## Values of mean nearest-neighbour distance and density in a set of crystals of space group Cmm2

Below are LDA values of mean nearest-neighbour distance and density for 12 crystals of space group Cmm2, all calculated with VASP.

| crystal | mean nearest-neighbour distance (Å) | density (g/cm³) |
|---|---|---|
| Hf2NbVO8 | 1.9824 | 7.7 |
| ScHf2NbO8 | 2.0009 | 7.3 |
| TiIrRu2O8 | 1.9303 | 7.7 |
| Si2Ge3Pb2C | 2.2520 | 6.6 |
| ZnGa2Se2S2 | 2.3234 | 4.8 |
| Si5Sn2C | 2.1877 | 4.1 |
| TaIr2WO8 | 1.9508 | 11.0 |
| ZnAl2Se2S2 | 2.3114 | 3.8 |
| Hf2VIrO8 | 1.9261 | 9.2 |
| Y3Sc5N8 | 2.2467 | 5.2 |
| TaNbNiMo3 | 2.5863 | 11.5 |
| TiTaWMo | 2.6751 | 13.5 |

Compared across the table, mean nearest-neighbour distance and density follow no evident pattern. Values of density range from 3.8 g/cm³ for ZnAl2Se2S2 to 13.5 g/cm³ for TiTaWMo. The 3 crystals that contain tantalum have a mean density of 12.0 g/cm³, the others one of 6.3 g/cm³.